Listed here are 12 films with (100) faces with their ionisation energy and minimum direct gap. The values come from calculations with r2SCAN, run in the unnamed plane-wave code. Structural relaxation preceded these calculations and was done with PBE.

| crystal | crystal structure | film | ionisation energy (eV) | minimum direct gap (eV) |
|---|---|---|---|---|
| HfWO4(100) | Pmn2_1 | 6.1 Å | 3.7 | 0.4 |
| GaIn4Bi5(100) | I-4m2 | 9.6 Å | 4.3 | 0.2 |
| Ge4Sn(100) | C2/m | 12.1 Å, H-capped | 4.6 | 0.7 |
| SiGe2Pb(100) | Pmn2_1 | 8.4 Å | 4.8 | 0.5 |
| Sc2GeTe3Se(100) | Imm2 | 14.5 Å | 4.9 | 0.8 |
| AlIn2As2N(100) | Imm2 | 5.8 Å | 4.9 | 0.3 |
| GaIn2As2N(100) | Imm2 | 7.8 Å | 5.1 | 1.0 |
| In5AsP4(100) | Imm2 | 6.4 Å | 5.4 | 1.1 |
| PdSeS(100) | Pca2_1 | 5.8 Å | 5.6 | 1.1 |
| SrTiO3(100) | I4/mcm | 5.6 Å | 5.7 | 3.5 |
| Li3PSe2S2(100) | P-42_1m | 12.3 Å | 6.2 | 2.2 |
| SnO2(100) | P4_2/nmc | 10.8 Å | 7.0 | 0.9 |

A larger minimum direct gap goes, on the whole, with a higher ionisation energy. Ge4Sn(100) runs against this tendency: its minimum direct gap of 0.7 eV is larger than that of AlIn2As2N(100) (0.3 eV), yet its ionisation energy, 4.6 eV, is lower than the 4.9 eV of AlIn2As2N(100). Between GaIn4Bi5(100), at 0.2 eV, and SrTiO3(100), at 3.5 eV, lie all other minimum direct gaps of the table.